Films that contain bismuth: work function and mean nearest-neighbour distance

Here we look at 9 films that contain bismuth. Their work function and mean nearest-neighbour distance were calculated with PBEsol, using GPAW, and are collected in the table.

```
crystal          crystal structure                    film  work function (eV)  mean nearest-neighbour distance (Å)
CuAuSnBi(11-20)               P3m1                   8.7 Å               4.443                                2.659
PtBi2(001)                    Pa-3                   6.7 Å               4.245                                2.684
BiSbTe2Se(010)                  Cm                   6.4 Å               4.661                                2.764
Sr2Bi3P3(111)                    –  12 Å, P at the surface               3.745                                2.908
In2BiTe3(10-10)                  –  8 Å, In at the surface               4.179                                2.993
InBi(001)                   P4/nmm                  14.7 Å               4.370                                3.069
NaYBi(100)                  I4/mmm                   9.6 Å               3.320                                3.132
In2Bi(11-20)                 P-6m2                  10.9 Å               4.084                                3.161
Ba2Bi(100)                  I4/mmm                   7.8 Å               2.648                                3.551
```

On the whole, the mean nearest-neighbour distance decreases as the work function increases. Check InBi(001) and Sr2Bi3P3(111) for yourself. InBi(001) has the larger work function (4.370 eV, against 3.745 eV for Sr2Bi3P3(111)), yet its mean nearest-neighbour distance (3.069 Å) is larger than that of Sr2Bi3P3(111) (2.908 Å).